Calculated values of volume per atom and density of states near the Fermi level for 9 crystals that contain oxygen follow. Method: rev-vdW-DF2. Program: VASP. The mean atomic mass is not calculated but follows from the formula.

```
crystal    structure  volume per atom (Å³)  mean atomic mass (u)  DOS within 0.2 eV of the Fermi level (states/eV per atom)
TiPbTeO2        Pmm2                 20.67                 82.93                                                      0.107
Ge6O           P-31m                 17.76                 64.54                                                      0.502
ZnCdO2        P4/mmm                 12.28                 52.45                                                      0.082
IN2O            R-3m                 15.54                 42.73                                                      0.473
Cu3GeO4           Cm                 11.21                 40.91                                                      0.527
CuO         wurtzite                 11.33                 39.77                                                      1.159
Ga2CdSiO6      P-6m2                 11.83                 37.59                                                      0.069
Mg2ZnCdO4       P4mm                 11.86                 36.30                                                      0.037
CuO2        I4_1/amd                 10.86                 31.85                                                      1.021
```

The largest volume per atom belongs to TiPbTeO2 (20.67 Å³), the smallest volume per atom to CuO2 (10.86 Å³). Crystals with a higher mean atomic mass mostly have a larger volume per atom. Cu3GeO4 is an exception: its mean atomic mass is higher than that of Mg2ZnCdO4 (40.91 u against 36.30 u), yet its volume per atom is smaller (11.21 Å³ against 11.86 Å³). The volume per atom averages 11.13 Å³ among the 3 crystals that contain copper and 14.99 Å³ among the others.